## Density and volume per atom of crystals that contain manganese

This table holds density and volume per atom for 14 crystals that contain manganese, each obtained from PBE calculations run in VASP 6.6.1.

| crystal | density (g/cm³) | volume per atom (Å³) |
|---|---|---|
| MnSb (zinc blende) | 4.97 | 29.52 |
| LiMnCl3 (cubic perovskite) | 2.25 | 24.88 |
| MnCd2 (fluorite) | 6.79 | 22.79 |
| NbMn (zinc blende) | 6.11 | 20.09 |
| Zr3Mn (Cu3Au type) | 6.89 | 19.79 |
| MnSi (zinc blende) | 3.50 | 19.72 |
| CaMn3 (Cu3Au type) | 4.74 | 17.96 |
| Mn3Ag (Fm-3m) | 7.50 | 15.10 |
| MnGa3 (Fm-3m) | 7.32 | 14.98 |
| MnF2 (P4_2/mnm) | 3.79 | 13.56 |
| TaMnN2 (P-4m2) | 8.57 | 12.79 |
| NaLaMnMoO6 (P2_1) | 5.87 | 11.56 |
| Mn3H (Cu3Au type) | 7.18 | 9.59 |
| MnH5 (R-3m) | 2.55 | 6.51 |

Sorting by volume per atom gives no recognizable pattern in density. Density follows from two numbers: mean atomic mass and volume per atom. Dividing the first (in u) by the second (in Å³) and multiplying by 1.6605 gives the density in g/cm³. The density is highest for TaMnN2 at 8.57 g/cm³ and lowest for LiMnCl3 at 2.25 g/cm³.